For 13 point defects in crystals that contain tungsten we calculated the change in volume per atom and density of states near the Fermi level with PBEsol in VASP 6.6.1, and the table collects those values.

| crystal | crystal structure | defect | change in volume (%) | DOS within 0.4 eV of the Fermi level (states/eV per atom) |
|---|---|---|---|---|
| TaW3C4 | Pmm2 | Se-doped, cell of 32 atoms | 3.323 | 0.3 |
| TaNb2Ru2W | P4mm | Hf-doped, cell of 24 atoms | 0.536 | 0.8 |
| WP | I4_1md | Se-doped, cell of 36 atoms | 0.812 | 0.5 |
| AlW3C2 | P6_3/mmc | 16.7% Cr | −2.841 | 0.7 |
| Ru6WMo | P-6m2 | Ni-doped, cell of 24 atoms | −0.831 | 0.9 |
| WMo3N4 | P-3m1 | C-doped, cell of 32 atoms | 0.210 | 0.4 |
| WSi2 | I4/mmm | 5.56% Ga, −0.5% biaxial strain in the (001) plane | 0.537 | 0.2 |
| W2C | P-31m | N-doped, cell of 27 atoms | −0.110 | 0.6 |
| Ta2VWP4 | P3m1 | 6.25% Se | 0.782 | 0.3 |
| Al5CuWMo | P4/mmm | Mn-doped, cell of 32 atoms | −0.987 | 0.2 |
| RuWO5 | Amm2 | 10% N | −0.073 | 0.3 |
| Ti4WC5 | R-3m | 20% P | 9.271 | 0.4 |
| WP2 | Cmc2_1 | S-doped, cell of 36 atoms | −0.009 | 0.2 |

Knowing the change in volume per atom of a crystal in this table doesn't really tell you much about its density of states near the Fermi level. Among these crystals, Ti4WC5 with 20% P has the largest change in volume per atom, 9.271 %, while AlW3C2 with 16.7% Cr has the smallest, −2.841 %. For Hf-doped TaNb2Ru2W and WSi2 with 5.56% Ga the change in volume per atom hardly differs (0.536 % and 0.537 %), while the density of states near the Fermi level clearly does (0.8 states/eV per atom and 0.2 states/eV per atom).